For 8 films that contain bromine, the surface energy, minimum direct gap and electron affinity were calculated with PBE, using VASP, and the results are collected in the table.

| crystal | crystal structure | film | surface energy (J/m²) | minimum direct gap (eV) | electron affinity (eV) |
|---|---|---|---|---|---|
| PbSbBrO2(100) | I4mm | 3.9 Å | 0.231 | 2.609 | 3.1 |
| RbKIBr(110) | P4/mmm | 14.1 Å | 0.087 | 3.994 | 1.8 |
| CsAuBr3(100) | I4/mmm | 15.9 Å | 0.083 | 1.138 | 5.1 |
| BiSb2I2Br(100) | P2_1 | 8.7 Å | -0.010 | 1.225 | 4.2 |
| Rb2SnBr6(111) | Fm-3m | 19.1 Å | 0.046 | 1.447 | 4.9 |
| Cs2BrCl(10-10) | R-3m | 7.4 Å | 0.180 | 3.619 | 1.4 |
| Cs3HBr2(11-20) | P-6m2 | 9.8 Å | 0.125 | 2.529 | 1.3 |
| Mg3Br4F2(100) | I4/mmm | 3.9 Å | 0.259 | 2.425 | 4.3 |

The minimum direct gap spans from 1.138 eV for CsAuBr3(100) to 3.994 eV for RbKIBr(110). Crystals with a larger electron affinity tend to have a smaller minimum direct gap. RbKIBr(110) and Cs3HBr2(11-20) go against this tendency: RbKIBr(110) has the larger electron affinity (1.8 eV against 1.3 eV), yet its minimum direct gap is larger, 3.994 eV against 2.529 eV.